### Data set on crystals of space group R3m: band gaps

The table below lists the band gaps of 14 crystals of space group R3m, as calculated with MS2 in GPAW 26.7.0. Prior to these calculations, the structures had been relaxed using PBE+D3(BJ). The mean atomic mass in the table is not a calculated result but follows from the chemical formula.

| crystal | band gap (eV) | mean atomic mass (u) |
|---|---|---|
| GaS | 1.723 | 50.89 |
| GaSe | 1.251 | 74.35 |
| NiICl | 0.981 | 73.68 |
| WSeS | 0.915 | 98.29 |
| GaInSeS | 0.906 | 73.89 |
| MoS2 | 0.873 | 53.36 |
| InSe | 0.651 | 96.90 |
| MoTeSe | 0.617 | 100.84 |
| GaTe | 0.275 | 98.66 |
| InSbTe2S | 0.224 | 104.77 |
| NbTeS | 0.000 | 84.19 |
| NbSeS | 0.000 | 67.98 |
| NbSe2 | 0.000 | 83.62 |
| NbS2 | 0.000 | 52.34 |

In GaS 1.723 eV, GaSe 1.251 eV, GaTe 0.275 eV, where one element is exchanged for successive members of the same group, the band gap drops from each compound to the next. The band gaps and mean atomic masses in the table show no consistent connection. For WSeS and GaInSeS, the band gaps agree closely (0.915 eV and 0.906 eV), while the mean atomic mass is 98.29 u for the first and 73.89 u for the second. A mean band gap of 0.000 eV is obtained for the 4 crystals that contain niobium, compared with 0.842 eV for the others.